### Table of band gaps for crystals that contain caesium

I have now computed band gaps for 8 crystals that contain caesium with revTPSS, running VASP, and the results are collected in the following table. All structures were relaxed beforehand with PBEsol, and I kept them fixed for the calculations reported here. The column of mean atomic mass is derived from the formula of each crystal rather than calculated.

| crystal | structure | band gap (eV) | mean atomic mass (u) |
|---|---|---|---|
| CsCl | CsCl type | 5.5 | 84.2 |
| Cs2ScAuCl6 | P-3m1 | 2.3 | 72.0 |
| CsBaI2Cl | Pmmm | 3.8 | 111.9 |
| CsAgH2 | R-3m | 0.4 | 60.7 |
| Cs2HgBiF6 | Fm-3m | 0.0 | 78.9 |
| Cs2TiBr2Cl4 | Imm2 | 1.7 | 68.4 |
| CsPbI2Cl | Pmmm | 2.5 | 125.9 |
| CsCu2I3 | Cmcm | 2.4 | 106.8 |

Among these results, Cs2HgBiF6 has the smallest band gap (0.0 eV) and CsCl the largest band gap (5.5 eV). On the whole, a larger band gap is mostly found in the crystals whose mean atomic mass is higher. The trend does not hold for Cs2HgBiF6 and Cs2TiBr2Cl4. Although the mean atomic mass of Cs2HgBiF6 is higher (78.9 u compared with 68.4 u), its band gap of 0.0 eV is smaller than the 1.7 eV of Cs2TiBr2Cl4. Averaged over the 5 crystals that contain chlorine, the band gap is 3.2 eV. For the rest it is 0.9 eV.